VASP calculations with r2SCAN gave the ionisation energy, band gap and electron affinity of the 11 films with (110) faces tabulated below.

| crystal | crystal structure | film | ionisation energy (eV) | band gap (eV) | electron affinity (eV) |
|---|---|---|---|---|---|
| SrF2(110) | fluorite | 16.3 Å | 6.81 | 6.334 | 0.47 |
| Rb2SiF6(110) | Fm-3m | 6.1 Å | 8.46 | 7.662 | 0.79 |
| SiO2(110) | C222_1 | 4.4 Å | 8.77 | 6.404 | 2.36 |
| AlN(110) | zinc blende | 7.7 Å | 5.64 | 2.843 | 2.79 |
| CuI(110) | zinc blende | 10.5 Å | 4.82 | 2.024 | 2.80 |
| Mg2Sn(110) | antifluorite | 11.9 Å | 3.92 | 0.216 | 3.71 |
| SnTe(110) | rock salt | 4.5 Å | 4.76 | 1.017 | 3.74 |
| Ga2InP3(110) | Cmc2_1 | 11.6 Å | 5.59 | 1.835 | 3.76 |
| CdS(110) | zinc blende | 10.3 Å | 6.21 | 1.982 | 4.23 |
| ZnO(110) | rock salt | 6.0 Å | 5.33 | 0.462 | 4.87 |
| PbO2(110) | rutile | 7.1 Å | 7.98 | 0.662 | 7.31 |

Rb2SiF6(110) has the largest band gap in the table (7.662 eV), Mg2Sn(110) the smallest band gap (0.216 eV). The electron affinity mostly falls as the band gap rises, being smaller in crystals whose band gap is larger. CdS(110) and Mg2Sn(110) run against the tendency. CdS(110) has the larger band gap, 1.982 eV against 0.216 eV, yet the larger electron affinity, 4.23 eV against 3.71 eV.